**Table of band gap, electron affinity and ionisation energy for films that contain germanium**

Calculated data: band gap, electron affinity and ionisation energy of 14 films that contain germanium. Method: SCAN. Program: VASP. The calculations use structures relaxed beforehand with r2SCAN.

```
crystal	crystal structure	film	band gap (eV)	electron affinity (eV)	ionisation energy (eV)
CdGeAs2(110)	I-42d	8.6 Å	0.74	4.44	5.18
Ge2SnN4(010)	P2_1/m	6.4 Å	0.86	5.37	6.24
Ge2SiN4(010)	P2_1/m	7.6 Å	1.20	4.91	6.11
SiGe(100)	Ama2	9.8 Å, H-capped	1.21	3.46	4.67
ZrSiGe2O8(100)	Cmmm	9.3 Å	1.41	5.78	7.18
Si4GeSn(11-20)	P3m1	8.1 Å, H-capped	1.42	3.41	4.83
HfGeO4(10-10)	P6_3mc	5.2 Å	1.49	4.43	5.92
MgGeO2(001)	Pnma	10.1 Å	2.03	3.59	5.62
Si3Ge(110)	Pmma	6.9 Å, H-capped	2.11	3.50	5.61
GeSiC2(100)	P-4m2	4.7 Å, H-capped	3.05	2.01	5.06
SiGeO4(100)	Cmmm	15.2 Å	3.46	4.91	8.36
Al2SiGeO7(010)	Cm	11.8 Å	3.56	3.83	7.40
Al2Ge2O7(001)	C2/c	9.1 Å	4.03	4.28	8.31
GeO2(0001)	P3_221	11.4 Å	4.10	4.62	8.72
```

- Ionisation energy and electron affinity tend to rise together. Where the ionisation energy is higher, the electron affinity is mostly larger.
- An example that breaks the trend is Al2Ge2O7(001), whose ionisation energy of 8.31 eV is higher than the 6.11 eV of Ge2SiN4(010), but whose electron affinity of 4.28 eV is smaller than the 4.91 eV of Ge2SiN4(010).
- The mean ionisation energy is 7.36 eV over the 7 crystals that contain oxygen. Over the others it is 5.39 eV.